### Defect formation energy and maximum shift of a host atom for a set of boron interstitials in crystals that contain nitrogen: calculated values

The table below lists the defect formation energy and maximum shift of a host atom of 9 boron interstitials in crystals that contain nitrogen, calculated with PET-MAD-S 1.6 in UPET.

| crystal | crystal structure | defect | defect formation energy (eV) | max. shift of a host atom (Å) |
|---|---|---|---|---|
| Ti3MoN2 | Imm2 | B interstitial, −3% biaxial strain in the (001) plane, cell of 31 atoms | -0.440 | 0.103 |
| Zr3N2 | R-3c | B interstitial, cell of 31 atoms | -0.271 | 0.126 |
| HfTiMo2N2 | Pm | B interstitial, cell of 25 atoms | 0.156 | 0.164 |
| MoN | P6_3mc | B interstitial, cell of 33 atoms | 2.976 | 0.260 |
| W3Mo2N5 | Cm | B interstitial, cell of 31 atoms | 3.073 | 0.762 |
| Ta2NbN3 | Pmc2_1 | B interstitial, cell of 25 atoms | 3.344 | 0.232 |
| ZrN | rock salt | B interstitial, cell of 33 atoms | 3.494 | 1.447 |
| Zr3CN2 | P-3m1 | B interstitial, cell of 25 atoms | 3.681 | 0.493 |
| Zr2HfTiN4 | R3m | B interstitial, cell of 33 atoms | 4.652 | 0.499 |

The defect formation energy ranges from -0.440 eV for the B interstitial in Ti3MoN2 to 4.652 eV for the B interstitial in Zr2HfTiN4. There is a general tendency for the defect formation energy to be higher in crystals with a larger maximum shift of a host atom.

Not every pair follows the trend, however. The B interstitial in W3Mo2N5 has a larger maximum shift of a host atom than the B interstitial in Zr3CN2, with 0.762 Å compared with 0.493 Å, but its defect formation energy of 3.073 eV is lower than the 3.681 eV of the B interstitial in Zr3CN2. Another exception is found for the B interstitial in ZrN and the B interstitial in Zr2HfTiN4. Although the B interstitial in ZrN has the larger maximum shift of a host atom, at 1.447 Å against 0.499 Å, its defect formation energy of 3.494 eV is lower than the 4.652 eV obtained for the B interstitial in Zr2HfTiN4.

The defects are neutral, and each energy is referenced to the pure elements as the source or sink of the exchanged atoms.